Point defects in crystals that contain nitrogen: change in volume per atom and distance to the site's neighbours

Below are calculated change in volume per atom and distance to the site's neighbours for 15 point defects in crystals that contain nitrogen. The values come from PET-OMat-S calculations run in UPET 0.3.1.

| crystal | crystal structure | defect | change in volume (%) | mean distance to neighbours (Å) |
|---|---|---|---|---|
| Ti2CN | Imm2 | 12.5% O | 0.124 | 2.2182 |
| Ge3N4 | I-43d | 12.5% C | 1.952 | 1.9086 |
| Ga2InN3 | P3m1 | Mn-doped, cell of 36 atoms | 0.187 | 2.0154 |
| Ga2AsN | P3m1 | P-doped, cell of 32 atoms | -1.015 | 2.3079 |
| Ga3AlN4 | P3m1 | Mg-doped, cell of 32 atoms | 1.486 | 2.0493 |
| Ti5NbC3N3 | Cm | 16.7% Se | 6.418 | 2.4599 |
| ScAl2GaN4 | P3m1 | Zn-doped, cell of 32 atoms | 1.022 | 2.0678 |
| NbN | I4_1md | Ti-doped, cell of 36 atoms | -0.617 | 2.2348 |
| VWN2 | Pmm2 | Ti-doped, cell of 32 atoms | 0.575 | 2.1533 |
| Zr6CN5 | P-3m1 | 20% S | 7.599 | 2.6764 |
| Ti3N2O3 | Cm | 8.33% Nb | 1.252 | 2.0563 |
| Hf4C3N | Pm-3m | Ta-doped, cell of 32 atoms | -0.741 | 2.2690 |
| GaInN2 | P3m1 | Mg-doped, cell of 36 atoms | 0.587 | 2.1282 |
| AlTlNi6N2 | P4/mmm | 8.33% Zn | 2.618 | 2.0405 |
| ZrHfN | Pmn2_1 | 12.5% C | 0.689 | 2.2778 |

No systematic dependence of the distance to the site's neighbours on the change in volume per atom is apparent. Crystals that contain carbon, 4 in total, average 3.350 % in change in volume per atom. The remaining crystals average 0.794 %. Of all entries, the change in volume per atom is largest for Zr6CN5 with 20% S, at 7.599 %, and smallest for P-doped Ga2AsN, at -1.015 %.